## Table of elastic constant C44, shear modulus and mean nearest-neighbour distance for crystals that contain magnesium

The table lists elastic constant C44, shear modulus and mean nearest-neighbour distance for 6 crystals that contain magnesium, calculated at the PET-OMat-S level with UPET 0.3.1.

| crystal | structure | C44 (GPa) | shear modulus (GPa) | mean nearest-neighbour distance (Å) |
|---|---|---|---|---|
| MgCd3Cu2O6 | P31m | 15 | 18.5 | 2.036 |
| MgNi2O3 | P-3m1 | 103 | 100.8 | 2.113 |
| MgGeP2 | I-42d | 46 | 33.3 | 2.405 |
| MgGeN2 | P-6m2 | 133 | 65.4 | 2.047 |
| MgTiO3 | R-3 | 74 | 83.3 | 1.916 |
| MgTiIn2S6 | R3 | 20 | 24.8 | 2.485 |

Crystals with a higher shear modulus mostly have a higher elastic constant C44 as well, though not without exception. Compare MgNi2O3 with MgGeN2: the shear modulus is 100.8 GPa against 65.4 GPa, while the elastic constant C44 is 103 GPa against 133 GPa, so the elastic constant C44 of MgNi2O3 is lower despite its higher shear modulus. MgGeN2 has the highest elastic constant C44 in the table (133 GPa), and MgCd3Cu2O6 has the lowest elastic constant C44 (15 GPa).